The table below lists the mean nearest-neighbour distance, maximum zone-centre phonon frequency without LO shift, density and minimum optical phonon frequency of 9 crystals of space group R-3m, calculated with PET-MAD-S 1.6 in UPET 0.3.1.

```
crystal   mean nearest-neighbour distance (Å)  max. phonon at Γ, no LO shift (cm⁻¹)  density (g/cm³)  min. optical phonon at Γ (cm⁻¹)
Au4C3                                  2.1042                                 493.1             12.6                             −219
Hf5SiN8                                2.0380                                 838.4              9.9                               57
SnPb6Se7                               3.0779                                 158.9              7.7                               19
BaHgF4                                 2.4436                                 312.7              6.7                               47
TiCu                                   2.7004                                 264.3              6.6                              101
ZnGeTe2                                2.9026                                 176.9              6.5                              −58
Sr3Bi2O8                               2.0881                                 720.2              6.1                             −113
ZrCuH6                                 1.8045                                1379.7              5.3                             −197
KSn2As2                                2.8253                                 203.1              5.0                               36
```

The upper end of the mean nearest-neighbour distance range was 3.0779 Å, for SnPb6Se7. The lower end was 1.8045 Å, for ZrCuH6. The order of the entries by mean nearest-neighbour distance was the reverse of their order by maximum zone-centre phonon frequency without LO shift throughout. Where the table listed a negative phonon frequency, this stood for an imaginary frequency. The structure in question was therefore not stable as given.